Crystals that contain oxygen: volume per atom and refractive index at 193 nm

The table that follows gathers 7 crystals that contain oxygen together with their volume per atom and refractive index at 193 nm. The values are not measured but calculated, with r2SCAN+rVV10 as implemented in VASP.

```
crystal     structure  volume per atom (Å³)  refractive index at 193 nm
Mn3TeO6           R-3                 11.96                         2.5
Lu2Ge2O5        P-3m1                 13.94                         2.0
LaFeO3           P4mm                 11.94                         1.9
Mg2ZnSn3O6         Pm                 15.44                         1.8
SiPb5O8           P-1                 15.40                         1.8
GePb5O8           P-1                 15.92                         1.8
SnPb5O8           P-1                 17.70                         1.6
```

On the whole, crystals with a larger volume per atom have a lower refractive index at 193 nm, although there are exceptions. Consider Mn3TeO6 and LaFeO3. The volume per atom is 11.96 Å³ for Mn3TeO6 and 11.94 Å³ for LaFeO3, so Mn3TeO6 has the larger volume per atom. Its refractive index at 193 nm, however, is higher: 2.5, as against 1.9. Among the crystals that contain lead, of which there are 3, the refractive index at 193 nm averages 1.7, while among the rest it averages 2.0.